The table lists mean nearest-neighbour distance and surface energy for 9 films with (10-11) faces, calculated with r2SCAN in VASP.

```
crystal,crystal structure,film,mean nearest-neighbour distance (Å),surface energy (J/m²)
AlAg4(10-11),R-3m,7.5 Å,2.74,0.95
Y2C(10-11),R-3m,12.2 Å,2.42,1.25
MgAl2C2(10-11),P-3m1,5.2 Å,2.06,1.61
B6P(10-11),R-3m,9.5 Å,1.75,3.51
Hf2SeN2(10-11),P-3m1,11.2 Å,2.20,2.22
B(10-11),R-3m,12.0 Å,1.70,2.48
Sc(10-11),hcp,5.0 Å,3.06,1.24
CaZn2Sb2(10-11),P-3m1,6.8 Å,2.73,0.35
La2O3(10-11),P-3m1,11.8 Å,2.29,1.32
```

The highest surface energy belongs to B6P(10-11) (3.51 J/m²), the lowest to CaZn2Sb2(10-11) (0.35 J/m²). A larger mean nearest-neighbour distance tends to go with a lower surface energy. Sc(10-11) and CaZn2Sb2(10-11) break the pattern. The mean nearest-neighbour distance of Sc(10-11) is larger (3.06 Å against 2.73 Å), but its surface energy is higher (1.24 J/m² against 0.35 J/m²).